This table collects the outward shift of the neighbours and density of states near the Fermi level of 8 silicon vacancies in crystals that contain germanium. Each value was calculated in Quantum ESPRESSO with PBEsol.

| crystal | crystal structure | defect | mean outward shift of neighbours (Å) | DOS within 0.4 eV of the Fermi level (states/eV per atom) |
|---|---|---|---|---|
| Ti2SiGe | Pmmm | Si vacancy, cell of 31 atoms | -0.020 | 0.7 |
| W2Mo2Si7Ge | Pm | Si vacancy (site 7 of 7), cell of 23 atoms | -0.023 | 0.4 |
| W2MoSi4Ge2 | Fmm2 | Si vacancy (next to 2 Ge, 3 Mo, 3 Si and 2 W), cell of 26 atoms | -0.003 | 0.4 |
| NbW2Si5Ge | Cm | Si vacancy (site 5 of 5), cell of 26 atoms | -0.023 | 0.4 |
| W3Si4Ge2 | Fmm2 | Si vacancy (next to 2 Ge, 3 Si and 5 W), cell of 26 atoms | -0.010 | 0.3 |
| TiSiGeC | P3m1 | Si vacancy, cell of 35 atoms | 0.030 | 0.2 |
| Si2GeC | R3m | Si vacancy (4-fold site), cell of 27 atoms | 0.146 | 0.2 |
| Si3Ge2C | I-4m2 | Si vacancy (next to 2 Ge and 2 Si), cell of 29 atoms | -0.359 | 0.1 |

Of all entries, the Si vacancy in Si2GeC shows the largest outward shift of the neighbours and the Si vacancy in Si3Ge2C the smallest, with values of 0.146 Å and -0.359 Å. Knowing the density of states near the Fermi level of a crystal in this table gives no clear indication of its outward shift of the neighbours.